# Maximum atomic spin moment, density of states near the Fermi level and degree of spin polarisation near the Fermi level for a set of crystals of three elements

Below are 11 crystals of three elements with their maximum atomic spin moment, density of states near the Fermi level and degree of spin polarisation near the Fermi level, as calculated using Quantum ESPRESSO with PBE. All geometries come from an earlier relaxation with PBEsol.

| crystal | max. spin moment of an atom (μB) | DOS within 0.2 eV of the Fermi level (states/eV per atom) | degree of spin polarisation (%) |
|---|---|---|---|
| FeCO3 (R-3c) | 3.396 | 0.865 | 100 |
| LiIrF6 (R-3) | 0.879 | 0.794 | 100 |
| NbVO4 (I-4m2) | 1.357 | 0.541 | 90 |
| Sr2VO4 (I4/mmm) | 0.605 | 0.318 | 83 |
| Fe2Co2Ni (I4mm) | 2.613 | 1.229 | 76 |
| YCoNi4 (Cmmm) | 1.493 | 1.117 | 62 |
| CoNiPt (Imm2) | 1.923 | 0.916 | 61 |
| CoAuAs (P-62m) | 1.046 | 0.997 | 60 |
| VPt4Si3 (Pm) | 1.523 | 0.571 | 24 |
| Mn2Co3Ni3 (P-4m2) | 2.611 | 1.347 | 21 |
| SrRuO3 (cubic perovskite) | 0.878 | 0.497 | 1 |

Of all entries, FeCO3 has the largest maximum atomic spin moment at 3.396 μB, while Sr2VO4 has the smallest at 0.605 μB. Where density of states near the Fermi level is higher, maximum atomic spin moment is usually larger too.

Against the tendency, YCoNi4 shows a higher density of states near the Fermi level than FeCO3 (1.117 states/eV per atom vs. 0.865 states/eV per atom), while its maximum atomic spin moment is smaller (1.493 μB vs. 3.396 μB). Of the crystals in the table, 4 contain nickel. Their mean maximum atomic spin moment is 2.160 μB, compared with 1.383 μB for the remainder.